Crystals that contain vanadium: net spin moment per atom, density of states near the Fermi level and degree of spin polarisation near the Fermi level

Listed here are 9 crystals that contain vanadium together with their net spin moment per atom, density of states near the Fermi level and degree of spin polarisation near the Fermi level. The values come from LDA calculations run in SIESTA 5.4.2. All geometries had been relaxed with PBE+D3(BJ) prior to the calculations reported here. The mean atomic mass in the table follows from the chemical formula alone.

| crystal | net moment per atom (μB) | DOS within 0.2 eV of the Fermi level (states/eV per atom) | mean atomic mass (u) | degree of spin polarisation (%) |
|---|---|---|---|---|
| VAuO2 (R-3m) | 0.234 | 0.48 | 70.0 | 56 |
| VPtSe4 (P-3m1) | 0.205 | 0.45 | 93.7 | 79 |
| VPSe4 (P-6m2) | 0.126 | 0.47 | 66.3 | 11 |
| Hf2VSe2S4 (Cm) | 0.121 | 0.49 | 77.1 | 80 |
| Hf2VS6 (C2/m) | 0.109 | 0.49 | 66.7 | 84 |
| VSbS4 (P-6m2) | 0.103 | 0.65 | 50.2 | 25 |
| VWTeS3 (P3m1) | 0.075 | 0.49 | 76.4 | 29 |
| VMoTeS3 (P3m1) | 0.073 | 0.49 | 61.8 | 29 |
| VBiSe4 (P2/m) | 0.047 | 0.51 | 96.0 | 41 |

The net spin moment per atom is largest for VAuO2 and smallest for VBiSe4, with values of 0.234 μB and 0.047 μB. On the whole, the density of states near the Fermi level and the net spin moment per atom move in opposite directions: a higher density of states near the Fermi level mostly goes with a smaller net spin moment per atom.

Compare VSbS4 with VMoTeS3: the density of states near the Fermi level is 0.65 states/eV per atom for VSbS4 and 0.49 states/eV per atom for VMoTeS3, so VSbS4 has the higher density of states near the Fermi level. Its net spin moment per atom, however, is larger, 0.103 μB against 0.073 μB. Taking only the 5 crystals that contain sulfur, the net spin moment per atom averages 0.096 μB. The remaining crystals average 0.153 μB. Whether every crystal here can be made is beyond what these calculations show. Some of them exist only on paper.